We used VASP with PBE to calculate the work function and surface energy of 9 films with (10-10) faces, and the table summarizes what came out.

| crystal | crystal structure | film | work function (eV) | surface energy (J/m²) |
|---|---|---|---|---|
| ZrAlN2(10-10) | P-3m1 | 5.2 Å | 4.0 | 1.6 |
| CrGeTe2(10-10) | P-3m1 | 3.6 Å | 4.8 | 0.4 |
| LiPt2Sn(10-10) | P6_3/mmc | 7.8 Å | 4.5 | 1.1 |
| VN(10-10) | NiAs type | 7.1 Å | 4.3 | 2.1 |
| WSiC2(10-10) | P6_3mc | 8.1 Å | 4.3 | 1.6 |
| Zr2TiN3(10-10) | P-3m1 | 8.3 Å | 3.6 | 2.5 |
| MnSb(10-10) | NiAs type | 10.6 Å | 4.6 | 0.8 |
| CoSn(10-10) | P6/mmm | 10.7 Å | 4.3 | 1.4 |
| Ti(10-10) | hcp | 5.1 Å | 4.0 | 2.0 |

The work function is largest for CrGeTe2(10-10) (4.8 eV) and smallest for Zr2TiN3(10-10) (3.6 eV). As a rule, though not in every case, the crystals with a higher surface energy are those with a smaller work function. VN(10-10) and ZrAlN2(10-10) go against this tendency: with a surface energy of 2.1 J/m², VN(10-10) exceeds ZrAlN2(10-10) (1.6 J/m²) in this respect, yet its work function, 4.3 eV, is larger than that of ZrAlN2(10-10), 4.0 eV. The 3 crystals that contain nitrogen have a mean work function of 4.0 eV, compared with 4.4 eV for the others.